# Maximum zone-centre phonon frequency without LO shift and formation energy of crystals of three elements

For 17 crystals of three elements, maximum zone-centre phonon frequency without LO shift and formation energy were calculated with PET-OMat-S, using UPET 0.3.1.

| crystal | max. phonon at Γ, no LO shift (cm⁻¹) | formation energy (eV/atom) |
|---|---|---|
| TiWSn6 (C2/m) | 180 | 0.337 |
| Co2AuSn (P4/mmm) | 223 | 0.114 |
| CoAgSn2 (Pmn2_1) | 230 | 0.095 |
| Nb5V4W (P4/mmm) | 236 | 0.051 |
| Fe3NiPt (P4mm) | 274 | -0.066 |
| Ti3Co8W (R3m) | 374 | -0.217 |
| NiPtGe (P3m1) | 260 | -0.283 |
| CaCu2Sb2 (P-3m1) | 195 | -0.287 |
| MnCrP8 (C2) | 513 | -0.327 |
| TaW2Si6 (C222) | 421 | -0.328 |
| Fe2CoSi (F-43m) | 318 | -0.374 |
| WMo3N4 (P2/m) | 600 | -0.437 |
| CdPb4S5 (P-6m2) | 263 | -0.451 |
| NbCrN2 (P3m1) | 558 | -0.616 |
| HfTa2C3 (C2/m) | 692 | -0.800 |
| TiNbS4 (I4_1/a) | 399 | -0.826 |
| Zr6TiN7 (R-3m) | 521 | -1.792 |

The formation energy and the maximum zone-centre phonon frequency without LO shift tend to move in opposite directions: a higher formation energy mostly comes with a lower maximum zone-centre phonon frequency without LO shift. The trend fails for MnCrP8 against CdPb4S5. Formation energy: -0.327 eV/atom and -0.451 eV/atom. Maximum zone-centre phonon frequency without LO shift: 513 cm⁻¹ and 263 cm⁻¹. So MnCrP8 has the higher formation energy, yet its maximum zone-centre phonon frequency without LO shift is higher. HfTa2C3 has the highest maximum zone-centre phonon frequency without LO shift in the table, 692 cm⁻¹, and TiWSn6 the lowest, 180 cm⁻¹.